Table of band gap, formation energy and volume per atom for crystals of space group Amm2

For 10 crystals of space group Amm2, we calculated the band gap, formation energy and volume per atom with AM05, using SIESTA, and gathered the results in the table. The mean atomic mass is simply worked out from the formula, not calculated like the other properties.

```
crystal       band gap (eV)  formation energy (eV/atom)  mean atomic mass (u)  volume per atom (Å³)
Sn2Pb6Te5Se3           0.00                      -0.444                147.22                 31.82
Zn2Pb6Te5Se3           0.00                      -0.345                140.55                 30.32
ZrHf3N2                0.00                      -1.460                109.12                 15.26
ZnCd3Te2Se2            0.59                      -0.387                101.97                 29.55
In4AsP3                0.35                      -0.216                 78.39                 26.66
Sr2NbBiO6              3.28                      -2.425                 57.31                 23.16
BaSrZr2O6              3.12                      -3.405                 50.34                 14.41
Ca2NbBiO6              3.11                      -2.418                 47.80                 21.17
BaSrTi2O6              1.79                      -3.292                 41.67                 12.35
Si22SnC                0.25                       0.080                 31.19                 19.68
```

There is a clear tendency here for a larger volume per atom to come with a higher mean atomic mass. Not every crystal fits. Sr2NbBiO6 has a volume per atom of 23.16 Å³ and ZrHf3N2 one of 15.26 Å³, so the volume per atom of Sr2NbBiO6 is larger. Yet the mean atomic mass of Sr2NbBiO6 is lower: 57.31 u against 109.12 u. The 3 crystals that contain selenium have a mean volume per atom of 30.56 Å³, compared with 18.96 Å³ for the rest.